### Calculated maximum gap near the Fermi level and distance to the site's neighbours for point defects in crystals that contain oxygen

The table holds calculated maximum gap near the Fermi level and distance to the site's neighbours. It covers 14 point defects in crystals that contain oxygen. The calculations used PBEsol in VASP.

\begin{tabular}{lrrrr}
\hline
crystal & crystal structure & defect & max. gap near the Fermi level (eV) & mean distance to neighbours (Å) \\
\hline
LiAlO2 & P4\_12\_12 & Na-doped, cell of 32 atoms & 4.4 & 2.1971 \\
Ba2SiO4 & Pnma & Sn-doped, cell of 28 atoms & 3.4 & 1.9483 \\
Li3PO4 & P-43n & Hg-doped, cell of 32 atoms & 3.2 & 2.5071 \\
HfO2 & P2\_1/c & Ti-doped, cell of 24 atoms & 2.9 & 2.0795 \\
ScTaO4 & I-4m2 & Cl-doped, cell of 30 atoms & 2.9 & 2.5017 \\
CaSeO4 & I4\_1/a & Cd-doped, cell of 24 atoms & 2.7 & 2.4377 \\
ScNbO4 & P2/c & 25\% V & 2.4 & 1.9112 \\
AlInO3 & R32 & Si-doped, cell of 40 atoms & 2.2 & 1.8363 \\
SnSiO4 & Cmmm & Zr-doped, +2\% biaxial strain in the (001) plane, cell of 24 atoms & 2.2 & 2.0689 \\
BaSrTi2O6 & Amm2 & Zr-doped, cell of 30 atoms & 2.1 & 2.0658 \\
HfSnO4 & Cmmm & 12.5\% F, +3\% biaxial strain in the (001) plane & 1.8 & 2.2299 \\
Ti2MnNiO6 & R3 & Ga-doped, cell of 40 atoms & 0.5 & 2.0291 \\
ZnO & zinc blende & In-doped, cell of 32 atoms & 0.3 & 2.0899 \\
Cs2O & R-3m & 25\% N & 0.2 & 2.9103 \\
\hline
\end{tabular}

Sorting by maximum gap near the Fermi level gives no clear order in the distance to the site's neighbours. Of all entries, Cs2O with 25% N has the largest distance to the site's neighbours: 2.9103 Å. At the other end is Si-doped AlInO3, with 1.8363 Å.